**Calculated values of band gap and formation energy, crystals that contain potassium**

This table collects calculated band gap and formation energy for 9 crystals that contain potassium. The calculations used PBEsol and were carried out in VASP. The column for mean atomic mass is derived from the formula of each crystal and involves no calculation.

| crystal | band gap (eV) | mean atomic mass (u) | formation energy (eV/atom) |
|---|---|---|---|
| K2ZnCdAs2 (P-6m2) | 0.0 | 68 | -0.380 |
| K2Pd3Se4 (Fddd) | 0.7 | 79 | -0.692 |
| KIn9Ni2 (P6/mmm) | 0.0 | 99 | -0.150 |
| CsKAgSbCl6 (P4/nmm) | 1.1 | 61 | -1.299 |
| KNaAg4S3 (Cm) | 0.0 | 66 | -0.449 |
| KSr2AsI2 (P-6m2) | 1.0 | 91 | -1.460 |
| KNaCr2F8 (Immm) | 1.2 | 27 | -2.652 |
| KMg9Co2 (P6/mmm) | 0.0 | 31 | 0.140 |
| CsKZnS2O6 (R3m) | 4.0 | 36 | -1.636 |

Of the crystals in the table, KMg9Co2 has the highest formation energy, at 0.140 eV/atom, and KNaCr2F8 has the lowest formation energy, at -2.652 eV/atom. Ranked by band gap, the crystals largely fall in the reverse order in formation energy, but the match is not exact. CsKAgSbCl6 is an exception to this: its band gap is larger than that of KSr2AsI2 (1.1 eV against 1.0 eV), yet its formation energy is higher (-1.299 eV/atom against -1.460 eV/atom).